# Crystals that contain tellurium: calculated effective hole mass, effective electron mass and minimum direct gap

The table below lists the effective hole mass, effective electron mass and minimum direct gap of 9 crystals that contain tellurium, calculated with r2SCAN+rVV10 in VASP. The structures entering these calculations had been optimized with r2SCAN.

```
crystal     structure  hole mass (mₑ)  electron mass (mₑ)  minimum direct gap (eV)
MgHg2Te3        I-4m2            0.12               0.048                     0.45
ZnCdHgTe3          Cm            0.13               0.056                     0.65
Cd4Te3Se         Pmm2            0.21               0.085                     0.93
Cd3Te2S            Cm            0.22               0.098                     0.66
Cd5TeSe2S2      I-4m2            0.28               0.101                     0.87
Zn3Te2Se         P3m1            0.29               0.131                     1.13
HfGeTe4        Cmc2_1            0.37               0.355                     0.68
ZrGeTe4        Cmc2_1            0.39               0.359                     0.67
Bi2TeO6          Cmce            2.70               0.469                     2.01
```

In this set, each crystal occupies the same position whether ranked by effective electron mass or by effective hole mass. Those 4 crystals that contain cadmium show a mean effective electron mass of 0.085 mₑ, whereas the others show 0.272 mₑ.